**Crystals that contain tin: density of states near the Fermi level and density**

Each row is one of 10 crystals that contain tin. The columns give the density of states near the Fermi level and density. These were calculated in GPAW 26.7.0 with r2SCAN+D3(BJ).

| crystal | structure | DOS within 0.2 eV of the Fermi level (states/eV per atom) | density (g/cm³) |
|---|---|---|---|
| TaSnS4 | P-6m2 | 0.474 | 5.661 |
| NbSnSe4 | C2/m | 0.408 | 5.920 |
| CdCu2SnO4 | I4mm | 0.383 | 7.066 |
| MoSnS4 | Cm | 0.290 | 4.658 |
| TiTaSnS6 | P3m1 | 0.277 | 4.880 |
| Cu3Au3Sn2 | Amm2 | 0.252 | 12.641 |
| ZrSnTe4 | P-3m1 | 0.240 | 6.307 |
| SnTeS | P3m1 | 0.213 | 5.656 |
| HfSnTe2S2 | P2/m | 0.152 | 6.114 |
| GeSn | zinc blende | 0.011 | 5.616 |

The density and the density of states near the Fermi level show no clear relation in this table. SnTeS and GeSn are close in density (5.656 g/cm³ and 5.616 g/cm³). They are far apart in density of states near the Fermi level (0.213 states/eV per atom and 0.011 states/eV per atom). The density is highest for Cu3Au3Sn2 (12.641 g/cm³) and lowest for MoSnS4 (4.658 g/cm³).